# Maximum zone-centre phonon frequency without LO shift and mean nearest-neighbour distance for a set of crystals that contain lead

Below are maximum zone-centre phonon frequency without LO shift and mean nearest-neighbour distance for 12 crystals that contain lead, as obtained from calculations with MACE-MPA-0 in MACE.

```
crystal             max. phonon at Γ, no LO shift (cm⁻¹)  mean nearest-neighbour distance (Å)
Si7PbC8 (P3m1)                                     851.8                                 1.93
RuSnPb2O6 (Pmm2)                                   688.4                                 2.13
RuSnPb2O6 (I4/m)                                   630.8                                 2.15
SrRu2PbO6 (Fm-3m)                                  644.5                                 2.16
CaLiNbPbO6 (F-43m)                                 792.9                                 2.19
Zr2FePbO6 (P4/mmm)                                 819.7                                 2.25
Ca3PbO4 (C2/m)                                     432.6                                 2.41
ZnPb2S3 (P3m1)                                     272.7                                 2.58
Li4CdRh2Pb (R3m)                                   360.5                                 2.72
SrHf2PbSe6 (Amm2)                                  217.6                                 2.72
ScTaPb2Se6 (Fm-3m)                                 261.5                                 2.75
Au4PbBi (F-43m)                                    151.3                                 3.04
```

Of all entries, Si7PbC8 shows the highest maximum zone-centre phonon frequency without LO shift (851.8 cm⁻¹) and Au4PbBi the lowest (151.3 cm⁻¹). The data show a tendency for maximum zone-centre phonon frequency without LO shift to decrease as mean nearest-neighbour distance increases: entries with a larger mean nearest-neighbour distance mostly have a lower maximum zone-centre phonon frequency without LO shift. The tendency does not hold for Zr2FePbO6 compared with RuSnPb2O6 (I4/m). With mean nearest-neighbour distance values of 2.25 Å and 2.15 Å, their maximum zone-centre phonon frequencies without LO shift are 819.7 cm⁻¹ and 630.8 cm⁻¹, so the maximum zone-centre phonon frequency without LO shift of Zr2FePbO6 is higher. Mean maximum zone-centre phonon frequency without LO shift: 668.1 cm⁻¹ for the 6 crystals that contain oxygen, 352.6 cm⁻¹ for the remaining ones.